# Summary of mean nearest-neighbour distance and density in crystals of space group Pm

For 10 crystals of space group Pm, we calculated the mean nearest-neighbour distance and density with PET-OMAD-S, using UPET, and collect the results here. The mean atomic mass column is taken from the formulas rather than computed.

```
crystal,mean nearest-neighbour distance (Å),mean atomic mass (u),density (g/cm³)
AuPt,2.796,196.03,20.47
Ta3Nb3C4N2,2.110,74.80,10.58
AlAg,2.748,67.43,6.93
Mg5Zn5AgAu,2.748,62.77,5.93
Cd4TeSe2S,2.604,95.91,5.55
ScAl2InN4,1.944,33.72,4.51
GaAlAs2,2.453,61.64,4.48
Si2GeN4,1.750,26.40,3.96
Al2Ga2AsP3,2.372,45.16,3.59
Mg2ZnCdS4,2.392,44.33,3.32
```

In this set, the mean nearest-neighbour distance is largest for AuPt (2.796 Å) and smallest for Si2GeN4 (1.750 Å). As the mean nearest-neighbour distance rises, the mean atomic mass mostly rises too, though not in every case. Despite a mean nearest-neighbour distance of 2.453 Å, larger than the 2.110 Å of Ta3Nb3C4N2, GaAlAs2 has a mean atomic mass of 61.64 u, which is lower than the 74.80 u of Ta3Nb3C4N2.